Calculated values: band gap, electron affinity, mean nearest-neighbour distance and surface energy of films that contain titanium

The table below lists the band gap, electron affinity, mean nearest-neighbour distance and surface energy of 6 films that contain titanium, calculated with PBE in Quantum ESPRESSO.

| crystal | crystal structure | film | band gap (eV) | electron affinity (eV) | mean nearest-neighbour distance (Å) | surface energy (J/m²) |
|---|---|---|---|---|---|---|
| Ba2TiO4(001) | I4/mmm | 13.5 Å | 1.85 | 1.389 | 2.216 | 0.3 |
| ZrTiO4(100) | Pmn2_1 | 5.9 Å | 4.00 | 3.502 | 1.850 | 0.3 |
| SrTiO3(100) | I4/mcm | 11.1 Å | 2.54 | 3.657 | 2.001 | 0.9 |
| TiO2(010) | Pnma | 9.4 Å | 2.94 | 4.393 | 1.831 | 0.5 |
| HfTiSe4(010) | P2_1/m | 7.7 Å | 0.79 | 5.163 | 2.471 | 0.4 |
| HfTiO4(001) | C2/m | 13.0 Å | 3.09 | 5.337 | 1.902 | 1.1 |

Of the crystals listed, ZrTiO4(100) has the largest band gap, at 4.00 eV, and HfTiSe4(010) has the smallest, at 0.79 eV. Crystals with a larger band gap generally have a smaller mean nearest-neighbour distance. The tendency does not hold for ZrTiO4(100) and TiO2(010): ZrTiO4(100) has the larger band gap of the two, 4.00 eV against 2.94 eV, but its mean nearest-neighbour distance, 1.850 Å, is larger than that of TiO2(010), 1.831 Å.